Using UPET at the PET-OMat-S level, we calculated the mean nearest-neighbour distance and formation energy of 13 crystals that contain tin. The table summarizes the results.

\begin{tabular}{lrr}
\hline
crystal & mean nearest-neighbour distance (Å) & formation energy (eV/atom) \\
\hline
Sn2TeSe (C2/m) & 3.079 & -0.358 \\
CuAgPdSn (R3m) & 2.697 & -0.149 \\
Si5Ge3SnC3 (Pm) & 2.085 & 0.324 \\
In5Cu3Sn3Sb (Amm2) & 2.766 & 0.038 \\
Si3Sn2 (C2/m) & 2.470 & 0.121 \\
In3CuSn (Cm) & 3.005 & 0.072 \\
Ti2V2Si3Sn (Pm) & 2.501 & -0.358 \\
Ag2PdSn (Pmmn) & 2.846 & -0.205 \\
NiSnTe2 (R-3m) & 2.793 & -0.135 \\
GaInNi4Sn2 (Pmmm) & 2.610 & -0.113 \\
Cd2Sn4Se3S3 (P2/m) & 2.877 & -0.434 \\
VSi4SnC4 (P3m1) & 1.963 & 0.293 \\
Sn2Pb2TeSe3 (I4/mmm) & 3.074 & -0.438 \\
\hline
\end{tabular}

The formation energy spans from -0.438 eV/atom for Sn2Pb2TeSe3 to 0.324 eV/atom for Si5Ge3SnC3. A higher formation energy mostly goes with a smaller mean nearest-neighbour distance. The trend does not hold for In3CuSn and Ti2V2Si3Sn. Although the formation energy of In3CuSn is higher (0.072 eV/atom versus -0.358 eV/atom), its mean nearest-neighbour distance, 3.005 Å, is larger than that of Ti2V2Si3Sn, 2.501 Å.